# Formation energy and mean nearest-neighbour distance in a set of crystals that contain germanium

This table covers formation energy and mean nearest-neighbour distance for 15 crystals that contain germanium. The numbers come from calculations. They were run in CP2K with PBE. The mean atomic mass comes straight from the chemical formula. It is not part of the calculations.

| crystal | structure | mean atomic mass (u) | formation energy (eV/atom) | mean nearest-neighbour distance (Å) |
|---|---|---|---|---|
| SiGeO4 | P2 | 27.5 | -2.0797 | 1.6727 |
| Si5Ge2C5 | Pmm2 | 28.8 | 0.4614 | 1.9309 |
| MgGeO3 | R-3 | 29.0 | -2.0299 | 1.9291 |
| TiGe2O6 | C222 | 32.1 | -1.9653 | 1.7644 |
| LaTaSiGeO8 | I-4m2 | 45.7 | -2.4759 | 1.8055 |
| ZrHfGeSnO8 | I-4 | 49.1 | -2.4745 | 1.9508 |
| ZrSi3Ge3C | R3m | 50.7 | 0.2060 | 2.1396 |
| HfGeO4 | Pmn2_1 | 52.5 | -2.5028 | 1.9631 |
| Si8GeSn6C | Amm2 | 63.8 | 0.2935 | 2.3803 |
| Ni3PdGe4 | Pm | 71.6 | -0.2841 | 2.4013 |
| ZnCu2GeSe4 | I-42m | 72.6 | -0.3777 | 2.4465 |
| Si3Ge3Pb2C2 | R3m | 74.1 | 0.5067 | 2.2141 |
| GeBiSbS4 | I-4m2 | 75.9 | -0.1341 | 2.7302 |
| VWGe4 | P4/mmm | 87.6 | 0.0065 | 2.6752 |
| Re6GeSnC2 | P4/mmm | 133.3 | 0.5610 | 2.2222 |

The top value of the mean nearest-neighbour distance belongs to GeBiSbS4: 2.7302 Å. The bottom value belongs to SiGeO4: 1.6727 Å. The mean nearest-neighbour distance tends to follow the mean atomic mass. Crystals whose mean atomic mass is higher mostly have a mean nearest-neighbour distance that is larger. Re6GeSnC2 and ZnCu2GeSe4 break this trend. Re6GeSnC2 has the higher mean atomic mass of the two, 133.3 u against 72.6 u. Yet its mean nearest-neighbour distance is smaller: 2.2222 Å against 2.4465 Å.